This table holds calculated effective electron mass, density, volume per atom and minimum direct gap for 13 crystals that contain oxygen. The method is PBEsol+U, the program VASP 6.6.1.

| crystal | electron mass (mₑ) | density (g/cm³) | volume per atom (Å³) | minimum direct gap (eV) |
|---|---|---|---|---|
| GeSn3O8 (P2/m) | 0.18 | 6.66 | 11.6 | 0.821 |
| Mg2ZnCdO4 (P3m1) | 0.25 | 4.75 | 12.7 | 0.952 |
| Mg3Sn2O5 (I4/mmm) | 0.27 | 4.69 | 13.8 | 1.158 |
| HgSO4 (F-43m) | 0.45 | 3.31 | 24.8 | 1.947 |
| In6WO12 (R-3) | 0.24 | 7.53 | 12.4 | 2.088 |
| TiSnPb2O6 (Pm) | 0.44 | 8.54 | 13.2 | 2.288 |
| HfSi2SnO8 (Immm) | 0.34 | 6.63 | 10.0 | 2.503 |
| MgAs2O6 (C2/m) | 0.42 | 4.01 | 12.4 | 2.542 |
| LiCoO2 (R-3m) | 1.57 | 5.19 | 7.8 | 2.545 |
| ScAlCu2O4 (C2/m) | 0.60 | 4.87 | 11.2 | 2.674 |
| BaSrZrTiO6 (F-43m) | 0.59 | 5.72 | 13.4 | 2.718 |
| MgZnO2 (P-6m2) | 0.28 | 4.78 | 10.6 | 2.794 |
| SiCO4 (F-43m) | 0.64 | 2.15 | 13.4 | 5.856 |

The minimum direct gap is largest for SiCO4 and smallest for GeSn3O8, at 5.856 eV and 0.821 eV. Crystals with a larger effective electron mass mostly have a larger minimum direct gap as well. HgSO4 and MgZnO2 run against this: HgSO4 has the larger effective electron mass (0.45 mₑ against 0.28 mₑ), yet its minimum direct gap is smaller (1.947 eV against 2.794 eV).